We start from 15 films that contain aluminium. For each of them the table gives the electron affinity and minimum direct gap, calculated at the PBEsol level with GPAW.

\begin{tabular}{lrrrr}
\hline
crystal & crystal structure & film & electron affinity (eV) & minimum direct gap (eV) \\
\hline
AlF3(10-10) & R-3c & 4.3 Å & 3.50 & 6.4 \\
AlAs(110) & zinc blende & 12.1 Å & 4.45 & 1.5 \\
AlH3(11-20) & R-3c & 6.6 Å & 4.01 & 2.7 \\
YAlN2(11-20) & P3m1 & 3.5 Å & 1.95 & 1.8 \\
Al2BSbAs2(100) & Imm2 & 3.9 Å & 3.87 & 1.6 \\
Al2GaSb2As(100) & Imm2 & 4.2 Å & 3.77 & 1.5 \\
Al2InSbAs2(100) & Imm2 & 8.4 Å & 4.17 & 1.1 \\
AlB3As2P2(010) & Cm & 6.8 Å & 4.86 & 0.7 \\
Al4As3P(010) & Cm & 4.0 Å & 3.80 & 2.1 \\
Al3In2AsP4(100) & Imm2 & 8.0 Å & 4.24 & 1.3 \\
Al4SiO8(001) & C2/m & 22.1 Å & 3.98 & 2.6 \\
AlN(10-10) & wurtzite & 8.1 Å & 3.12 & 2.7 \\
AlHO2(010) & Pnma & 5.7 Å & 2.82 & 4.4 \\
KAlTe2(101) & I4/mcm & 10.7 Å & 2.89 & 2.0 \\
AlInTe3(0001) & R-3 & 19.5 Å & 5.09 & 0.4 \\
\hline
\end{tabular}

The electron affinity is largest for AlInTe3(0001), at 5.09 eV, and smallest for YAlN2(11-20), at 1.95 eV. Crystals with a larger minimum direct gap mostly have a smaller electron affinity, although this is a tendency rather than a strict rule.

Compare AlH3(11-20) with YAlN2(11-20). Although AlH3(11-20) has the larger minimum direct gap of the two (2.7 eV against 1.8 eV), its electron affinity of 4.01 eV is larger than the 1.95 eV of YAlN2(11-20). Split the table into the 3 crystals that contain indium and the rest. The mean electron affinity is 4.50 eV in the first group and 3.58 eV in the second.